# A table of work function and surface energy for films that contain carbon

The table lists work function and surface energy for 9 films that contain carbon. All values were obtained from PBEsol calculations in VASP.

```
crystal          crystal structure    film  work function (eV)  surface energy (J/m²)
Ta3V2C5(001)                  Immm  15.3 Å               4.195                    3.8
HfTaC2(10-10)                 R-3m   3.7 Å               3.342                    3.3
Si3Ge3C2(11-20)               P3m1   8.4 Å               4.470                    0.6
LaC2(100)                   I4/mmm   7.8 Å               2.886                    1.2
HfTaCN(11-20)                  R3m   4.7 Å               3.930                    3.4
SiC4(10-11)                   R-3m   7.1 Å               5.538                    1.8
HfC(11-20)                  P6_3mc   3.8 Å               3.732                    1.8
NbWC(11-20)                   P3m1   6.2 Å               3.962                    3.7
Ti2Mo2CN(010)                 Imm2   6.3 Å               4.004                    2.2
```

Within this table, surface energy gives little indication of work function. The 3 crystals that contain tantalum have a mean surface energy of 3.5 J/m², the others 1.9 J/m².